### Results: basal-plane product of resistivity and mean free path and basal-plane Drude plasma energy for crystals that contain platinum

Below are the basal-plane product of resistivity and mean free path and basal-plane Drude plasma energy for 19 crystals that contain platinum. All values are my own calculations, done with PBEsol in the unnamed code.

```
crystal,structure,basal-plane product of resistivity and mean free path (×10⁻¹⁶ Ω m²),basal-plane Drude plasma energy (eV)
PtRh,P4/nmm,3.9,7.913
Pd3Pt,P-6m2,3.9,6.624
TaPt2,I4/mmm,13.7,4.727
Ag2PtIr,P4/mmm,4.9,7.409
Al3NiCuPt,P4mm,9.4,6.758
PtIr3,P-6m2,4.6,7.636
Pt4Mo,I4/m,11.8,4.042
AgPt2Ru,P3m1,6.4,5.874
Pt2Si3,P-3m1,8.4,7.219
LiPt,WC type,7.2,8.048
AuPt2,I4/mmm,5.9,6.614
Pt3Ir,P4/mmm,4.2,7.549
NiCu2Pt,P4/mmm,5.8,6.378
PtRhIr2,I4/mmm,4.0,8.728
PdPtTe4,P-3m1,13.4,5.404
Al2PtIr,P4/mmm,17.7,5.153
Pt3Rh,P4/mmm,3.6,7.900
Ni2Pt2SiGe,P4mm,26.4,3.708
Al4CuPt,I422,9.4,7.054
```

Of all entries, PtRhIr2 comes out with the highest basal-plane Drude plasma energy (8.728 eV). The lowest basal-plane Drude plasma energy is that of Ni2Pt2SiGe, at 3.708 eV. On the whole, the basal-plane Drude plasma energy is lower where the basal-plane product of resistivity and mean free path is larger. An exception is LiPt: its basal-plane product of resistivity and mean free path is larger than that of Pd3Pt (7.2 ×10⁻¹⁶ Ω m² against 3.9 ×10⁻¹⁶ Ω m²), yet its basal-plane Drude plasma energy is higher (8.048 eV against 6.624 eV). I split the table: the 3 crystals that contain rhodium average 8.180 eV in basal-plane Drude plasma energy, the remaining ones 6.262 eV.